Minimum direct gap, effective hole mass and effective electron mass of crystals of three elements

Below are minimum direct gap, effective hole mass and effective electron mass for 19 crystals of three elements. The values were computed with PBE+D3, using GPAW. Structures: relaxed with PBE+D3(BJ) prior to these calculations.

```
crystal   structure  minimum direct gap (eV)  hole mass (mₑ)  electron mass (mₑ)
Ga2TeSe        P3m1                      0.3             0.1               0.075
In6Se5S          Cm                      0.4             0.1               0.077
GaIn2Se3         Cm                      0.4             0.1               0.080
In4Se3S          Cm                      0.4             0.2               0.087
Ga4TeSe3       P3m1                      0.5             0.2               0.087
B6PN5         P-6m2                      0.5             0.1               0.110
Al2SbBr          Cm                      0.5             0.7               0.488
In2SeS          R3m                      0.5             0.2               0.109
Ga3InSe4       P3m1                      0.6             0.2               0.093
CdSnS2          R3m                      0.7             0.4               0.612
Sn3Se5S          R3                      0.8             0.6               0.277
Ga6Se5S          Cm                      0.9             0.2               0.121
GaInS2          R3m                      0.9             0.3               0.162
Ag4I3Cl        P3m1                      1.1             0.7               0.238
Al6PN5        P-6m2                      1.5             1.6               0.233
MgSn5O6        P4mm                      1.5             1.3               0.345
BiSBr          Pnma                      2.0             0.7               0.386
LiAsBr4        C2/m                      2.2             0.9               0.544
CdHgCl4        C2/m                      2.7             1.3               0.413
```

As a tendency, effective hole mass is larger in crystals whose minimum direct gap is larger. Against the tendency: minimum direct gap 0.9 eV for Ga6Se5S and 0.5 eV for Al2SbBr, effective hole mass 0.2 mₑ and 0.7 mₑ. The effective hole mass of Ga6Se5S is thus smaller despite its larger minimum direct gap. Compared with In4Se3S, B6PN5 too has the larger minimum direct gap (0.5 eV against 0.4 eV) but an effective hole mass that is smaller (0.1 mₑ against 0.2 mₑ). Of the crystals listed, 9 contain selenium. Their mean minimum direct gap is 0.5 eV, against 1.4 eV for the others. Of the crystals listed, CdHgCl4 has the largest minimum direct gap and Ga2TeSe the smallest.